## Crystals that contain tantalum compared by mean nearest-neighbour distance, density of states near the Fermi level and density

Below are mean nearest-neighbour distance, density of states near the Fermi level and density of 10 crystals that contain tantalum. None of the values is measured. They were computed in VASP 6.6.1 with SCAN. Mean atomic mass is derived from the formula. It is not an output of the calculations.

\begin{tabular}{lrrrrr}
\hline
crystal & structure & mean nearest-neighbour distance (Å) & DOS within 0.2 eV of the Fermi level (states/eV per atom) & density (g/cm³) & mean atomic mass (u) \\
\hline
TaCo2Ru & P4/mmm & 2.6046 & 0.85 & 13.266 & 100.0 \\
TaVSi2 & Pmmm & 2.5325 & 0.55 & 8.464 & 72.0 \\
TaVCr3N5 & Cm & 2.0137 & 0.71 & 8.747 & 45.8 \\
TaNbCN & Pmm2 & 2.2241 & 0.50 & 11.156 & 75.0 \\
TaSi2 & P6\_422 & 2.5564 & 0.34 & 9.200 & 79.0 \\
TaNbCN & P3m1 & 2.2007 & 0.38 & 11.548 & 75.0 \\
Ta2AlC & R3m & 2.3306 & 0.31 & 11.820 & 100.2 \\
TaC & rock salt & 2.2229 & 0.30 & 14.585 & 96.5 \\
TaWN2 & P-6m2 & 2.1969 & 0.39 & 15.690 & 98.2 \\
TaWN2 & P3m1 & 1.9598 & 0.73 & 13.340 & 98.2 \\
\hline
\end{tabular}

For density of states near the Fermi level, TaCo2Ru leads with 0.85 states/eV per atom. TaC comes last with 0.30 states/eV per atom. The density of states near the Fermi level and the density show no clear relation in this table. A mean density of states near the Fermi level of 0.37 states/eV per atom holds for the 4 crystals that contain carbon. The remaining ones average 0.59 states/eV per atom.